Below you'll find the volume per atom and density of 12 crystals that contain sulfur. Everything was calculated in SevenNet at the SevenNet-l3i5 level. The mean atomic mass follows directly from the chemical formula, so no calculation was needed for it.

\begin{tabular}{lrrr}
\hline
crystal & mean atomic mass (u) & volume per atom (Å³) & density (g/cm³) \\
\hline
Ge4Se5S3 (C2) & 65.13 & 27.9 & 3.9 \\
Cd3HgS4 (Cm) & 83.26 & 26.5 & 5.2 \\
AlGaIn2S6 (P1) & 51.87 & 25.6 & 3.4 \\
Mg8Se5S3 (R3m) & 42.84 & 25.5 & 2.8 \\
BaSrTi2S6 (P-6m2) & 51.30 & 22.8 & 3.7 \\
Mg2GeSnS6 (R3) & 43.23 & 20.5 & 3.5 \\
ZrTiS4 (P-4m2) & 44.56 & 20.3 & 3.6 \\
FeCu2GeS4 (I-42m) & 47.98 & 18.7 & 4.3 \\
BaSnSO2 (P4/mmm) & 64.02 & 18.5 & 5.8 \\
AlW3MoS8 (R3m) & 71.61 & 18.1 & 6.6 \\
V4GaS8 (F-43m) & 40.77 & 17.7 & 3.8 \\
Cu4SeS (Amm2) & 60.87 & 17.5 & 5.8 \\
\hline
\end{tabular}

The highest density in the table belongs to AlW3MoS8, at 6.6 g/cm³, and the lowest to Mg8Se5S3, at 2.8 g/cm³. Roughly speaking, crystals with a higher mean atomic mass tend to have a higher density too. One exception is AlGaIn2S6 against V4GaS8: AlGaIn2S6 has the higher mean atomic mass (51.87 u versus 40.77 u), but its density is lower, 3.4 g/cm³ versus 3.8 g/cm³. Compare the volumes per atom: 25.6 Å³ for AlGaIn2S6 and 17.7 Å³ for V4GaS8. That difference is the whole reason AlGaIn2S6 comes out less dense, even though its atoms weigh more. Ge4Se5S3 and BaSnSO2 have nearly the same mean atomic mass, 65.13 u and 64.02 u, but their density differs clearly: 3.9 g/cm³ against 5.8 g/cm³.